## Crystals of space group R3m, calculated band gap, density and volume per atom

The band gap, density and volume per atom below were calculated for 15 crystals of space group R3m with r2SCAN+D3(BJ)-ATM, using the unnamed plane-wave code.

\begin{tabular}{lrrr}
\hline
crystal & band gap (eV) & density (g/cm³) & volume per atom (Å³) \\
\hline
Ga2O3 & 2.747 & 6.14 & 10.14 \\
Mg3CdSiSnO8 & 2.647 & 4.97 & 10.98 \\
MgZnO2 & 2.236 & 4.31 & 11.72 \\
BaSrTi2O6 & 2.582 & 5.59 & 12.38 \\
BaTiO3 & 2.804 & 6.00 & 12.90 \\
RbTaO3 & 2.872 & 7.93 & 13.17 \\
Ba3TaNbO8 & 5.290 & 6.01 & 17.28 \\
Zn5Se2S3 & 2.129 & 4.69 & 20.58 \\
WTeS & 0.779 & 8.79 & 21.63 \\
Al2InBAs4 & 0.000 & 4.57 & 21.76 \\
ZnAlAsSe & 2.054 & 4.54 & 22.52 \\
AlGaTeSe2 & 0.000 & 5.37 & 23.63 \\
Ga2SbP & 0.000 & 5.03 & 24.12 \\
GaInSbP & 0.000 & 5.18 & 27.02 \\
Ga2TeSe & 0.923 & 5.19 & 27.69 \\
\hline
\end{tabular}

Mean band gap: 3.025 eV for the 7 crystals that contain oxygen, 0.736 eV for the rest. The band gap is mostly smaller where the volume per atom is larger. Against this tendency, the volume per atom of Ba3TaNbO8 exceeds that of Mg3CdSiSnO8 (17.28 Å³ against 10.98 Å³), while its band gap is larger: 5.290 eV against 2.647 eV.